We begin with a table of 14 point defects in crystals that contain tungsten and their distance to the site's neighbours and change in volume per atom. The values come from calculations with GFN1-xTB, carried out in tblite.

```
crystal    crystal structure                      defect  mean distance to neighbours (Å)  change in volume (%)
W3MoSe6S2               P3m1                    16.7% Sb                           2.7447                  -3.2
WS2                      R3m                    12.5% Sb                           2.7491                  -2.0
WS3                ReO3 type  Mo-doped, cell of 32 atoms                           2.3313                  -0.2
WMoSe2S2                P3m1  Te-doped, cell of 48 atoms                           2.7263                   0.0
W3MoSe4S4                 Cm                    12.5% Cl                           2.6259                   0.1
NbWMo2S8               P-6m2  Sc-doped, cell of 48 atoms                           2.4457                   0.2
W                        bcc  Mo-doped, cell of 32 atoms                           2.8158                   0.2
WSeS                  P6_3mc  Cl-doped, cell of 24 atoms                           2.5918                   0.2
ZrW3S8                 P-6m2  Cl-doped, cell of 36 atoms                           2.6304                   0.5
W3MoS8                 P-6m2  Sc-doped, cell of 48 atoms                           2.4337                   0.6
NbW3S8                  Imm2                    12.5% Cl                           2.4867                   0.8
W4SeS7                  P3m1                    14.3% Cl                           2.6835                   1.2
WMoSe4                 P-3m1                    16.7% Bi                           2.7340                   3.3
W3MoSe8                 Pmm2                    12.5% Br                           2.8986                   5.0
```

No clear connection between the distance to the site's neighbours and the change in volume per atom can be seen among the crystals listed. The distance to the site's neighbours ranges from 2.3313 Å for Mo-doped WS3 to 2.8986 Å for W3MoSe8 with 12.5% Br. If we take the 11 crystals that contain sulfur, their mean distance to the site's neighbours is 2.5863 Å. For the remaining crystals it is 2.8161 Å.